For this report I calculated the elastic constants C44 of 8 crystals that contain sulfur with HSE06+D3, using VASP 6.6.1, and the results are collected in the table. I added the mean atomic mass for comparison. It is taken from the formula and is not an output of the calculations.

<table>
<tr><th>crystal</th><th>structure</th><th>C44 (GPa)</th><th>mean atomic mass (u)</th></tr>
<tr><td>Zr2Se3S</td><td>P-3m1</td><td>6</td><td>75</td></tr>
<tr><td>AlSnPS</td><td>P3m1</td><td>6</td><td>52</td></tr>
<tr><td>Zr2SeS3</td><td>P-3m1</td><td>6</td><td>60</td></tr>
<tr><td>ZrS2</td><td>CdI2 type</td><td>5</td><td>52</td></tr>
<tr><td>AlGePS</td><td>P3m1</td><td>5</td><td>41</td></tr>
<tr><td>AlSiPS</td><td>P3m1</td><td>4</td><td>30</td></tr>
<tr><td>ScSiS3</td><td>P-31m</td><td>3</td><td>34</td></tr>
<tr><td>CSO</td><td>R3m</td><td>1</td><td>20</td></tr>
</table>

In general I found that a higher mean atomic mass goes together with a higher elastic constant C44, but not in every case. An example that breaks the pattern is ScSiS3 compared with AlSiPS. Its mean atomic mass (34 u) is higher than that of AlSiPS (30 u), and still its elastic constant C44 (3 GPa) is lower than the 4 GPa of AlSiPS. The mean elastic constant C44 is 6 GPa among the 3 crystals that contain zirconium and 4 GPa among those that do not.